## Gap between filled and empty levels and maximum atomic spin moment of point defects in crystals that contain iron

The table covers 13 point defects in crystals that contain iron. Its columns give the gap between filled and empty levels and maximum atomic spin moment, as calculated with PBE in VASP.

| crystal | crystal structure | defect | gap between filled and empty levels (eV) | max. spin moment of an atom (μB) |
|---|---|---|---|---|
| FeSi | P2_13 | Li interstitial, cell of 33 atoms | 0.000 | 0.2 |
| Cs2CdFeC6N6 | Fm-3m | Cs vacancy, cell of 31 atoms | 0.000 | 0.5 |
| FeTeSe | Pmn2_1 | 12.5% Mn | 0.000 | 1.5 |
| FeSe2 | Pnnm | Fe-on-Se antisite, cell of 24 atoms | 0.071 | 2.4 |
| BaFe2S4 | I4/m | Fe vacancy, cell of 27 atoms | 0.000 | 2.6 |
| FeAs2 | Pnnm | Fe-on-As antisite, cell of 24 atoms | 0.176 | 2.7 |
| FeCu2SnS4 | Fmm2 | Ge-doped, cell of 32 atoms | 0.049 | 3.1 |
| TiFeO3 | R3c | Mg-doped, cell of 40 atoms | 0.092 | 3.5 |
| LaFeO3 | R-3c | La vacancy, cell of 29 atoms | 0.000 | 3.6 |
| CrFeO3 | R-3 | Cr-on-Fe antisite, cell of 40 atoms | 0.090 | 3.8 |
| BiFeO3 | R3c | Si-doped, cell of 30 atoms | 0.060 | 3.8 |
| AlFeBi2O6 | R3 | Sn-doped, cell of 30 atoms | 0.029 | 3.9 |
| YFe3B4O12 | R32 | 8.33% N | 0.000 | 4.1 |

The maximum atomic spin moment of YFe3B4O12 with 8.33% N is 4.1 μB. This is the largest value in the table. The maximum atomic spin moment of the Li interstitial in FeSi is the smallest, at 0.2 μB. The maximum atomic spin moment does not follow the gap between filled and empty levels in any clear way here. The 6 crystals that contain oxygen have a mean maximum atomic spin moment of 3.8 μB. The others have a mean of 1.9 μB.